For 10 crystals of space group Pm I calculated the density and mean nearest-neighbour distance with PET-MAD-S 1.6+D3(BJ), running the calculations in UPET 0.3.1. The results are in the table that follows. The column for mean atomic mass needs no calculation. It follows from the formula of each crystal.

| crystal | density (g/cm³) | mean atomic mass (u) | mean nearest-neighbour distance (Å) |
|---|---|---|---|
| GaIn3As3P | 5.372 | 84 | 2.5103 |
| MgZn2CdSe4 | 4.929 | 73 | 2.4765 |
| Bi2Sb2Te3S3 | 6.407 | 114 | 2.7981 |
| Bi3SbTe6 | 7.287 | 151 | 3.0457 |
| W2Mo2Te5S3 | 7.765 | 108 | 2.5324 |
| Cd4TeSeS2 | 5.342 | 90 | 2.5817 |
| Al5GaP6 | 2.676 | 33 | 2.3569 |
| In4Te2SeS | 5.495 | 103 | 2.7007 |
| Bi4S4Br3Cl | 6.334 | 103 | 2.7344 |
| CdSnO2 | 6.565 | 66 | 2.1329 |

Of all the crystals here, Bi3SbTe6 has the largest mean nearest-neighbour distance (3.0457 Å), while CdSnO2 has the smallest (2.1329 Å). On the whole, the mean atomic mass is higher where the mean nearest-neighbour distance is larger, though not in every case. Compare In4Te2SeS with W2Mo2Te5S3. Although In4Te2SeS has the larger mean nearest-neighbour distance, 2.7007 Å against 2.5324 Å, its mean atomic mass of 103 u is lower than that of W2Mo2Te5S3, 108 u.